Crystals that contain fluorine: mean nearest-neighbour distance and band gap

I computed mean nearest-neighbour distance and band gap for 12 crystals that contain fluorine with PBEsol, using VASP. The results are in the table.

```
crystal,structure,mean nearest-neighbour distance (Å),band gap (eV)
NbAlF8,Amm2,1.765,4.31
LiYF4,I4_1/a,1.951,7.99
Zr2HF,P-4m2,2.051,0.00
Tl3GeF7,P4/mbm,2.179,3.46
RbTlNiF4,I4mm,2.233,0.54
Y3CF5,P-62m,2.258,1.21
Ca4H3F5,P-43m,2.341,4.70
SrCaF4,Fd-3m,2.391,6.81
LaPrCF,R3m,2.551,0.00
InF,rock salt,2.712,0.66
SrClF,half-Heusler,2.794,5.76
Cs4IClF2,P4/mnc,3.066,3.77
```

The mean nearest-neighbour distance is largest for Cs4IClF2, with 3.066 Å, and smallest for NbAlF8, with 1.765 Å. Sorting by band gap gives no clear order in the mean nearest-neighbour distance.

The band gaps here are from PBEsol, which usually underestimates them relative to measurement.